**Results for point defects in crystals that contain silicon: distance to the site's neighbours and change in volume per atom**

Calculations with PET-OMat-S in UPET 0.3.1 have given us the distance to the site's neighbours and change in volume per atom of 7 point defects in crystals that contain silicon, which are set out in the table below.

| crystal | crystal structure | defect | mean distance to neighbours (Å) | change in volume (%) |
|---|---|---|---|---|
| Ca3SiO | Imma | 25% S | 2.656 | 8.62 |
| NbWSi4 | C2/m | 12.5% Ga | 2.696 | 1.79 |
| CoNi2Si6 | P-3m1 | Ge-doped, cell of 36 atoms | 2.577 | 0.87 |
| Si4Sn | R-3m | Ga-doped, cell of 30 atoms | 2.511 | 0.51 |
| Hf2SiGeO8 | I-4m2 | 3.12% N | 1.719 | 0.41 |
| Si2GeN4 | I-42d | O-doped, cell of 28 atoms | 1.872 | 0.09 |
| Pt5SiSb | P4/mmm | 20% Ir | 2.455 | -1.25 |

The distance to the site's neighbours ranges from 1.719 Å for Hf2SiGeO8 with 3.12% N up to 2.696 Å for NbWSi4 with 12.5% Ga. On the whole, crystals with a larger change in volume per atom also tend to have a larger distance to the site's neighbours, although the trend is not without exceptions. The comparison between Hf2SiGeO8 with 3.12% N and Pt5SiSb with 20% Ir runs the other way. Although the change in volume per atom of Hf2SiGeO8 with 3.12% N is larger, at 0.41 % against -1.25 %, its distance to the site's neighbours is smaller, at 1.719 Å against 2.455 Å.